For 10 crystals of space group P-1 that contain oxygen, the lattice parameter a and lattice parameter b were calculated with SevenNet-0+D3(BJ) using SevenNet 0.13.0. The results are given in the table.

```
crystal          a (Å)   b (Å)
CuSnH12N2O6     4.7937  5.4425
Mg10ZnCdO12     6.0348  6.0351
Al2SiO5         5.5933  7.1547
Li3AlMo2As2O14  5.1814  5.4503
TaBi3O7         6.5839  6.8522
Bi3SbO7         6.5899  6.8331
Bi3AsO7         6.3659  6.9467
Y2TaNbO8        4.9961  5.8111
CuSiH12N2O6     4.5688  5.1479
CuPbH12N2O6     4.8496  5.6694
```

The largest lattice parameter a in the table is found for Bi3SbO7, with 6.5899 Å. The smallest lattice parameter a is that of CuSiH12N2O6, with 4.5688 Å. In general, the lattice parameter a is larger where the lattice parameter b is larger.

Although the lattice parameter b of Al2SiO5 (7.1547 Å) is larger than that of Bi3SbO7 (6.8331 Å), the lattice parameter a of Al2SiO5 (5.5933 Å) is smaller than that of Bi3SbO7 (6.5899 Å). The 3 crystals that contain bismuth have a mean lattice parameter a of 6.5132 Å, compared with 5.1454 Å for the others.